# Calculated mean nearest-neighbour distance, density of states at the Fermi level and formation energy for crystals of two elements

The following table gathers the mean nearest-neighbour distance, density of states at the Fermi level and formation energy of 7 crystals of two elements. All values come from calculations with r2SCAN+rVV10, carried out in the unnamed code.

```
crystal  structure  mean nearest-neighbour distance (Å)  DOS at the Fermi level (states/eV per atom)  formation energy (eV/atom)
CuRh       WC type                               2.6120                                         0.97                        0.09
CoRh       WC type                               2.5734                                         0.74                        0.01
AlRh       WC type                               2.5388                                         0.69                       -0.81
Ag2O     CdI2 type                               2.3011                                         0.62                       -0.08
InS      NiAs type                               2.8157                                         0.31                       -0.57
ZrC      NiAs type                               2.3503                                         0.15                       -0.88
ZrC      rock salt                               2.3517                                         0.13                       -1.08
```

In the table, CuRh has the highest density of states at the Fermi level and ZrC (rock salt) the lowest, with values of 0.97 states/eV per atom and 0.13 states/eV per atom respectively. In most cases, a crystal with a higher formation energy also has a higher density of states at the Fermi level, though this should be read as a tendency rather than a strict rule. Looking closely, Ag2O and AlRh do not fit the pattern. The formation energy is -0.08 eV/atom for Ag2O and -0.81 eV/atom for AlRh, while the density of states at the Fermi level is 0.62 states/eV per atom for Ag2O and 0.69 states/eV per atom for AlRh, so the density of states at the Fermi level of Ag2O is lower. Among the crystals, 3 contain rhodium. Their density of states at the Fermi level averages 0.80 states/eV per atom, and that of the others averages 0.30 states/eV per atom.